**Computed mean nearest-neighbour distance, work function and surface energy of films with (100) faces that contain silicon**

The values of mean nearest-neighbour distance, work function and surface energy in the table come from PBE calculations in VASP on 20 films with (100) faces that contain silicon.

<table>
<tr><th>crystal</th><th>crystal structure</th><th>film</th><th>mean nearest-neighbour distance (Å)</th><th>work function (eV)</th><th>surface energy (J/m²)</th></tr>
<tr><td>HfSiTe(100)</td><td>P4/nmm</td><td>5.5 Å</td><td>2.703</td><td>4.3</td><td>1.414</td></tr>
<tr><td>SrCdSi3(100)</td><td>I4mm</td><td>9.3 Å</td><td>2.645</td><td>3.5</td><td>0.504</td></tr>
<tr><td>HfMoSi(100)</td><td>Pnma</td><td>10.4 Å</td><td>2.570</td><td>3.3</td><td>2.902</td></tr>
<tr><td>TiTaSi2(100)</td><td>Immm</td><td>8.9 Å</td><td>2.565</td><td>4.0</td><td>2.007</td></tr>
<tr><td>Ti2Si3Ge(100)</td><td>C2</td><td>6.4 Å</td><td>2.556</td><td>4.2</td><td>1.717</td></tr>
<tr><td>HfIrSi2(100)</td><td>Pmn2_1</td><td>6.1 Å</td><td>2.512</td><td>4.4</td><td>1.453</td></tr>
<tr><td>TiPdSi2(100)</td><td>Pmn2_1</td><td>7.8 Å</td><td>2.499</td><td>4.5</td><td>1.118</td></tr>
<tr><td>Ir2SiGe(100)</td><td>P2_1</td><td>9.7 Å</td><td>2.485</td><td>4.6</td><td>0.964</td></tr>
<tr><td>ZrTiCoSi2(100)</td><td>I-4m2</td><td>5.7 Å</td><td>2.462</td><td>4.0</td><td>1.805</td></tr>
<tr><td>NbW2Si6(100)</td><td>C2/m</td><td>4.0 Å</td><td>2.437</td><td>4.7</td><td>1.996</td></tr>
<tr><td>NiPtSiGe(100)</td><td>P2_1</td><td>14.6 Å</td><td>2.413</td><td>4.7</td><td>0.601</td></tr>
<tr><td>PtSi(100)</td><td>Pnma</td><td>11.3 Å</td><td>2.407</td><td>5.0</td><td>1.439</td></tr>
<tr><td>TiNiSi2(100)</td><td>Pmn2_1</td><td>7.6 Å</td><td>2.403</td><td>4.3</td><td>1.355</td></tr>
<tr><td>LaCo2SiGe(100)</td><td>I4mm</td><td>6.0 Å</td><td>2.391</td><td>3.8</td><td>1.566</td></tr>
<tr><td>NiRuSi2(100)</td><td>P2_1</td><td>4.6 Å</td><td>2.372</td><td>4.4</td><td>1.761</td></tr>
<tr><td>CoNiRuSi6(100)</td><td>Imm2</td><td>5.7 Å</td><td>2.332</td><td>4.8</td><td>1.431</td></tr>
<tr><td>NiPdSi2(100)</td><td>Pmn2_1</td><td>10.2 Å</td><td>2.319</td><td>4.7</td><td>1.469</td></tr>
<tr><td>TiCoSi(100)</td><td>Pnma</td><td>6.1 Å</td><td>2.306</td><td>4.6</td><td>2.583</td></tr>
<tr><td>CoNiSi(100)</td><td>Pmn2_1</td><td>7.4 Å</td><td>2.300</td><td>4.9</td><td>2.253</td></tr>
<tr><td>CoNi2Si6(100)</td><td>I4/mmm</td><td>3.8 Å</td><td>2.278</td><td>4.5</td><td>1.407</td></tr>
</table>

The surface energy ranges from 0.504 J/m² for SrCdSi3(100) to 2.902 J/m² for HfMoSi(100). In this table, the mean nearest-neighbour distance and the surface energy show no clear relation. A mean nearest-neighbour distance of 2.319 Å for NiPdSi2(100) and 2.306 Å for TiCoSi(100) puts the two close together, but the surface energy sets them apart: 1.469 J/m² against 2.583 J/m².